A table of crystals that contain silicon with their maximum atomic spin moment, degree of spin polarisation near the Fermi level and density of states near the Fermi level

Each row is one of 8 crystals that contain silicon. The maximum atomic spin moment, degree of spin polarisation near the Fermi level and density of states near the Fermi level come from calculations with vdW-DF-C09. The program was SIESTA 5.4.2. The calculations used structures already relaxed with a different method, PBE.

```json
[
  {"crystal": "LaCoSi", "structure": "P4/nmm", "max. spin moment of an atom (μB)": 0.25, "degree of spin polarisation (%)": 23.1, "DOS within 0.2 eV of the Fermi level (states/eV per atom)": 0.6},
  {"crystal": "VPtSi", "structure": "P-62m", "max. spin moment of an atom (μB)": 1.07, "degree of spin polarisation (%)": 18.7, "DOS within 0.2 eV of the Fermi level (states/eV per atom)": 0.7},
  {"crystal": "VPdSi", "structure": "P-62m", "max. spin moment of an atom (μB)": 1.09, "degree of spin polarisation (%)": 26.8, "DOS within 0.2 eV of the Fermi level (states/eV per atom)": 0.8},
  {"crystal": "CoNi2Pt3Si3", "structure": "P3m1", "max. spin moment of an atom (μB)": 1.79, "degree of spin polarisation (%)": 62.9, "DOS within 0.2 eV of the Fermi level (states/eV per atom)": 0.9},
  {"crystal": "VIrSi", "structure": "P-62m", "max. spin moment of an atom (μB)": 1.15, "degree of spin polarisation (%)": 31.6, "DOS within 0.2 eV of the Fermi level (states/eV per atom)": 0.9},
  {"crystal": "CoNi2Ir3Si3", "structure": "P3m1", "max. spin moment of an atom (μB)": 1.80, "degree of spin polarisation (%)": 16.3, "DOS within 0.2 eV of the Fermi level (states/eV per atom)": 0.9},
  {"crystal": "VNiSi", "structure": "P-62m", "max. spin moment of an atom (μB)": 0.53, "degree of spin polarisation (%)": 19.6, "DOS within 0.2 eV of the Fermi level (states/eV per atom)": 1.0},
  {"crystal": "VRuSi", "structure": "P-62m", "max. spin moment of an atom (μB)": 0.58, "degree of spin polarisation (%)": 18.5, "DOS within 0.2 eV of the Fermi level (states/eV per atom)": 1.1}
]
```

The largest maximum atomic spin moment belongs to CoNi2Ir3Si3, with 1.80 μB. The smallest maximum atomic spin moment belongs to LaCoSi, with 0.25 μB. There is no clear link between density of states near the Fermi level and maximum atomic spin moment in this table.

Down one group the maximum atomic spin moment follows no single direction: VNiSi 0.53 μB, VPdSi 1.09 μB, VPtSi 1.07 μB. 3 crystals in the table contain nickel. Their mean maximum atomic spin moment is 1.37 μB. The rest average 0.83 μB.